Computed density, volume per atom and formation energy across crystals of space group Pmn2_1

We ran r2SCAN calculations in GPAW 26.7.0 for 17 crystals of space group Pmn2_1, and the table shows the resulting density, volume per atom and formation energy.

\begin{tabular}{lrrr}
\hline
crystal & density (g/cm³) & volume per atom (Å³) & formation energy (eV/atom) \\
\hline
GaAlN2 & 4.68 & 11.060 & -1.1076 \\
PdPtSi2 & 9.89 & 15.018 & -0.5912 \\
NbBrN & 4.56 & 22.655 & -1.0355 \\
Al3AsP2 & 2.83 & 21.335 & -0.7103 \\
Cu2HgSiO4 & 7.22 & 12.065 & -1.2864 \\
NiRuSiGe & 8.05 & 13.431 & -0.4382 \\
Mg2Cu2SnSb & 5.87 & 19.631 & -0.2718 \\
NiRuGe2 & 9.00 & 14.072 & -0.3041 \\
Pt2SiGe & 12.90 & 15.793 & -0.5719 \\
HfPtGe2 & 12.02 & 17.915 & -0.5227 \\
MnNF & 4.88 & 9.985 & -1.2761 \\
Pt2SiSn & 12.86 & 17.331 & -0.5831 \\
B2AsN & 4.80 & 9.562 & 0.0174 \\
Zn3MoN4 & 6.02 & 12.012 & -0.3674 \\
ZnCdTe2 & 5.71 & 31.501 & -0.5510 \\
In2AsP & 5.17 & 26.956 & -0.3878 \\
AgGaS2 & 4.57 & 21.976 & -0.5346 \\
\hline
\end{tabular}

Among the crystals in the table, B2AsN has the highest formation energy at 0.0174 eV/atom, and Cu2HgSiO4 has the lowest at −1.2864 eV/atom. If you compare formation energy with density row by row, no consistent trend shows up.